# Surface energy and mean nearest-neighbour distance of films with (010) faces that contain palladium

Here we list 10 films with (010) faces that contain palladium together with their surface energy and mean nearest-neighbour distance. The values are results of SevenNet-l3i5 calculations that we run in SevenNet 0.13.0.

\begin{tabular}{lrrrr}
\hline
crystal & crystal structure & film & surface energy (J/m²) & mean nearest-neighbour distance (Å) \\
\hline
Fe3CoNiPd(010) & Amm2 & 5.5 Å & 2.48 & 2.4230 \\
Ni3Pd(010) & P2\_1/m & 7.2 Å & 1.92 & 2.4673 \\
HfPdSi(010) & Pnma & 7.7 Å & 1.90 & 2.5197 \\
NiPdSi2(010) & Pmc2\_1 & 17.5 Å & 1.83 & 2.3428 \\
PdPtSiGe(010) & Pmc2\_1 & 12.3 Å & 1.51 & 2.4027 \\
NiPdGe2(010) & Pmc2\_1 & 18.0 Å & 1.37 & 2.4165 \\
PdSi(010) & Pnma & 3.4 Å & 1.08 & 2.3887 \\
PdGe(010) & Pnma & 5.3 Å & 0.79 & 2.5193 \\
PdBi2(010) & C2/m & 8.5 Å & 0.48 & 2.7817 \\
PdSe2(010) & Pa-3 & 6.3 Å & 0.04 & 2.4669 \\
\hline
\end{tabular}

- At the top of the range for surface energy stands Fe3CoNiPd(010) with 2.48 J/m². At the bottom stands PdSe2(010) with 0.04 J/m².
- Sorting by surface energy does not bring the mean nearest-neighbour distance values into any clear order.
- A mean surface energy of 1.90 J/m² holds for the 4 crystals that contain nickel, against 0.97 J/m² for the remaining ones.